Calculated formation energy and mean nearest-neighbour distance of crystals that contain tantalum

The formation energy and mean nearest-neighbour distance of 13 crystals that contain tantalum were calculated with PET-OMat-S by means of UPET. The values are reported in the table below.

| crystal | formation energy (eV/atom) | mean nearest-neighbour distance (Å) |
|---|---|---|
| TaNbCrN3 (P3m1) | −0.774 | 2.13 |
| HfTa2C3 (C2/m) | −0.800 | 2.25 |
| TaNbCrC3 (Imm2) | −0.288 | 2.16 |
| Ta2AlIr (Pmmm) | −0.453 | 2.77 |
| TaNb4N5 (R-3m) | −0.909 | 2.21 |
| Ta2CoMo (Heusler) | −0.129 | 2.73 |
| TiTaNbCo9 (Amm2) | −0.220 | 2.54 |
| TaNb (CsCl type) | 0.005 | 2.87 |
| TaC (rock salt) | −0.639 | 2.24 |
| TaNbMo2 (Heusler) | −0.136 | 2.80 |
| Hf2Ta3 (C2/m) | 0.106 | 2.88 |
| TaNbRu6 (P4/mmm) | −0.139 | 2.76 |
| TaNbCr2N2 (P4mm) | −0.735 | 2.09 |

The highest formation energy in the table is found for Hf2Ta3 (0.106 eV/atom), and the lowest formation energy for TaNb4N5 (−0.909 eV/atom). The mean nearest-neighbour distance and the formation energy are broadly related in the same sense, a larger mean nearest-neighbour distance usually going with a higher formation energy. The tendency does not hold for HfTa2C3 and TaNbCrC3. Here HfTa2C3 has the larger mean nearest-neighbour distance (2.25 Å, against 2.16 Å for TaNbCrC3), but its formation energy, −0.800 eV/atom, is lower than the −0.288 eV/atom found for TaNbCrC3. TaNb4N5 and TaNbCr2N2 constitute a further case in which the tendency is not obeyed. Despite the larger mean nearest-neighbour distance of TaNb4N5 (2.21 Å, as against 2.09 Å), the formation energy calculated for TaNb4N5, −0.909 eV/atom, is lower than the −0.735 eV/atom of TaNbCr2N2. When the 3 crystals that contain nitrogen are taken separately, their formation energies average −0.806 eV/atom. The other crystals average −0.269 eV/atom. For TaNbCrN3 and TaNbCrC3 the mean nearest-neighbour distance is practically the same, 2.13 Å against 2.16 Å. The formation energy, however, is −0.774 eV/atom in the one case and −0.288 eV/atom in the other.